**Table of point defects in crystals that contain fluorine with maximum atomic spin moment and maximum gap near the Fermi level**

The following table holds maximum atomic spin moment and maximum gap near the Fermi level of 9 point defects in crystals that contain fluorine, as computed with PBE in SIESTA. We take structures that were relaxed beforehand with PBEsol, not with the method of these calculations.

| crystal | crystal structure | defect | max. spin moment of an atom (μB) | max. gap near the Fermi level (eV) |
|---|---|---|---|---|
| MnF2 | P4_2/mnm | Cr-doped, cell of 24 atoms | 4.58 | 0.8 |
| MgFeF4 | Cmmm | Fe vacancy, cell of 23 atoms | 4.09 | 1.6 |
| CoF2 | P4_2/mnm | F interstitial, cell of 25 atoms | 2.76 | 0.2 |
| CsCdF3 | cubic perovskite | 16.7% O | 0.90 | 2.8 |
| LiF | rock salt | Se-doped, cell of 32 atoms | 0.67 | 5.0 |
| LuYF6 | P2/m | Hf-doped, cell of 32 atoms | 0.65 | 6.5 |
| Rb2MgF4 | I4/mmm | Au-doped, cell of 35 atoms | 0.60 | 3.1 |
| PbClF | Pmmn | Se-doped, −2% biaxial strain in the (100) plane, cell of 24 atoms | 0.42 | 2.3 |
| BaClF | P4/nmm | Ba vacancy, cell of 23 atoms | 0.32 | 6.5 |

The table shows the maximum atomic spin moment mostly running against the maximum gap near the Fermi level: larger maximum gap near the Fermi level, smaller maximum atomic spin moment. Compare Se-doped LiF with Se-doped PbClF: the maximum gap near the Fermi level of Se-doped LiF is larger (5.0 eV against 2.3 eV), and still its maximum atomic spin moment is larger, at 0.67 μB against 0.42 μB.